For 8 crystals of space group P6_3/mmc I calculated the minimum direct gaps with PBE0, using VASP, and collected the results below. All structures come from an earlier relaxation with PBEsol. The mean atomic mass is simply taken from each formula and isn't part of the calculated results.

```
crystal,minimum direct gap (eV),mean atomic mass (u)
Na3Bi,0.853,69.5
ScBiO3,3.567,60.4
Na3Sb,1.725,47.7
GaInO3,4.202,46.5
AlInO3,5.084,38.0
Na3As,1.405,36.0
ScN,2.994,29.5
Na3P,1.785,25.0
```

AlInO3 has the largest minimum direct gap in the table at 5.084 eV, and Na3Bi the smallest at 0.853 eV. Mean atomic mass and minimum direct gap don't follow each other in any obvious way here. Here one element moves down its group (Na3P 1.785 eV, Na3As 1.405 eV, Na3Sb 1.725 eV, Na3Bi 0.853 eV), and the minimum direct gap changes direction along the way. For the 3 crystals that contain oxygen, the minimum direct gap averages 4.284 eV. The others average 1.752 eV.